Here are 8 point defects in crystals that contain titanium, each with its defect formation energy, maximum shift of a host atom and outward shift of the neighbours as calculated using PET-OMat-S in UPET.

\begin{tabular}{lrrrrr}
\hline
crystal & crystal structure & defect & defect formation energy (eV) & max. shift of a host atom (Å) & mean outward shift of neighbours (Å) \\
\hline
TiNbAl2Ru4 & R-3m & Ru-on-Al antisite, cell of 32 atoms & 2.6 & 0.03 & -0.016 \\
Ti3Se4 & P6\_3/m & Ti vacancy, cell of 27 atoms & 2.3 & 0.08 & -0.020 \\
TiRh3 & Cu3Au type & Rh-on-Ti antisite, cell of 32 atoms & 3.6 & 0.01 & -0.014 \\
ZrTi3Si8 & C222 & Si-on-Ti antisite (site 2 of 2), cell of 24 atoms & 4.1 & 0.27 & 0.048 \\
TiMoC2 & R-3m & Ti-on-Mo antisite, cell of 28 atoms & -1.9 & 0.02 & -0.013 \\
TiMoSi2C4 & P3m1 & C-on-Si antisite (site 2 of 2), cell of 32 atoms & 3.9 & 0.28 & -0.235 \\
Ti2SnPb3O9 & Pm & Pb vacancy (site 3 of 3), cell of 29 atoms & 3.8 & 0.56 & 0.218 \\
Ti2AlGa & Cmmm & Ga vacancy, +0.75\% biaxial strain in the (100) plane, cell of 31 atoms & 2.5 & 0.04 & -0.011 \\
\hline
\end{tabular}

There is no obvious pattern linking the outward shift of the neighbours to the defect formation energy in this set.